We calculate density and volume per atom for 18 crystals of space group R3m with GFN1-xTB, running tblite, and list the results below. The column of mean atomic mass comes from the chemical formula alone.

```
crystal	density (g/cm³)	mean atomic mass (u)	volume per atom (Å³)
Ti3V2C2N3	5.95	31	8.698
Ga3PO7	4.49	32	11.838
Al8SbP7	2.64	35	21.824
Al8As5P3	3.30	43	21.521
Al4As3N	3.74	43	19.230
Al2GaInAs2P2	4.09	56	22.869
GaAl3As4	4.20	56	22.257
Al4In3As3P4	4.07	57	23.323
Ga4SbAsP4	4.21	60	23.650
GaInAsP	4.94	73	24.426
AlGa3SbAs3	4.92	73	24.593
AlIn4As2P3	4.72	73	25.624
Ga6InAs7	5.19	76	24.166
Ga5In2As7	5.35	79	24.430
Ge9Pb	5.53	86	25.862
Ge7Sn3	5.37	86	26.725
Si3Sn7	5.06	92	30.060
CdPb3Te2Se2	8.62	143	27.630
```

Si3Sn7 has the largest volume per atom in the table, at 30.060 Å³, and Ti3V2C2N3 the smallest, at 8.698 Å³. We see a general tendency for a larger volume per atom to go with a higher mean atomic mass. AlGa3SbAs3 and Ga6InAs7 do not fit the tendency. With the larger volume per atom (24.593 Å³ against 24.166 Å³), AlGa3SbAs3 still has the lower mean atomic mass (73 u against 76 u).